### Crystals that contain boron: calculated mean nearest-neighbour distance and band gap

Below are calculated values of the mean nearest-neighbour distance and band gap for 8 crystals that contain boron. The method is r2SCAN+rVV10, and the program is VASP.

| crystal | structure | mean nearest-neighbour distance (Å) | band gap (eV) |
|---|---|---|---|
| B3PN2 | P-6m2 | 1.6080 | 0.254 |
| B3SbN2 | P-6m2 | 1.8014 | 0.000 |
| AlB2N3 | C2/m | 1.4873 | 3.416 |
| B3PN2 | R32 | 1.5287 | 1.988 |
| B2PN | C2/m | 1.5576 | 0.848 |
| Al3B5N8 | Amm2 | 1.5088 | 2.985 |
| B3AsN2 | P-6m2 | 1.6665 | 0.271 |
| AlBAsN | P-6m2 | 1.8740 | 0.830 |

The table shows an inverse link. A larger band gap mostly comes with a smaller mean nearest-neighbour distance. Compare AlBAsN with B3PN2 (P-6m2). The band gap is larger for AlBAsN (0.830 eV) than for B3PN2 (P-6m2) (0.254 eV). Still, the mean nearest-neighbour distance of AlBAsN is larger, at 1.8740 Å against 1.6080 Å. The mean band gap is 2.410 eV for the 3 crystals that contain aluminium. It is 0.672 eV for the remaining crystals. Consider B3PN2 (P-6m2) 0.254 eV, B3AsN2 0.271 eV, B3SbN2 0.000 eV. Only one element changes, going down its group. The band gap shows no steady trend.